The outward shift of the neighbours, maximum shift of a host atom and density of states near the Fermi level of point defects in crystals that contain germanium

We calculate the outward shift of the neighbours, maximum shift of a host atom and density of states near the Fermi level of 12 point defects in crystals that contain germanium with PBEsol, using VASP, and collect the values in the table below.

| crystal | crystal structure | defect | mean outward shift of neighbours (Å) | max. shift of a host atom (Å) | DOS within 0.4 eV of the Fermi level (states/eV per atom) |
|---|---|---|---|---|---|
| Si4GeC3 | Pm | Si-on-Ge antisite, cell of 32 atoms | -0.026 | 0.033 | 0.13 |
| Si4GeSn3 | P-43m | Si-on-Ge antisite, cell of 32 atoms | -0.045 | 0.045 | 0.04 |
| Pd4SiGe | P-6 | Ge-on-Si antisite (site 2 of 2), cell of 36 atoms | 0.044 | 0.056 | 0.22 |
| ZnCu6Ge | P-6m2 | Cu vacancy (site 1 of 2), cell of 23 atoms | -0.026 | 0.062 | 0.31 |
| W3MoSi7Ge | Cm | Si vacancy (site 7 of 7), cell of 35 atoms | -0.029 | 0.144 | 0.31 |
| MnAlGe | P4/nmm | Al-on-Mn antisite, cell of 24 atoms | 0.037 | 0.155 | 0.52 |
| YTiGe | P4/nmm | Y vacancy, cell of 23 atoms | 0.012 | 0.203 | 1.12 |
| Si3Ge2C | P3m1 | C-on-Ge antisite (site 1 of 2), cell of 24 atoms | -0.319 | 0.325 | 0.14 |
| Si2GeSnC2 | P3m1 | C vacancy (next to 1 Si), cell of 23 atoms | -0.446 | 0.446 | 0.24 |
| Si8GeC3 | P3m1 | Si vacancy (site 8 of 8), cell of 35 atoms | -0.428 | 0.486 | 0.20 |
| GeSn | P3m1 | Sn vacancy (site 1 of 3), cell of 23 atoms | -0.260 | 0.540 | 0.26 |
| Si5GeSn2 | R3m | Sn vacancy (site 1 of 2), cell of 31 atoms | -0.797 | 2.752 | 0.15 |

- In most cases, a crystal with a larger outward shift of the neighbours has a smaller maximum shift of a host atom.
- The tendency does not hold for the Al-on-Mn antisite in MnAlGe and the Si-on-Ge antisite in Si4GeSn3. With 0.037 Å against -0.045 Å, the Al-on-Mn antisite in MnAlGe has the larger outward shift of the neighbours, yet its maximum shift of a host atom is larger: 0.155 Å against 0.045 Å.
- Averaged over the 4 crystals that contain tin, the outward shift of the neighbours is -0.387 Å, compared with -0.092 Å for the rest.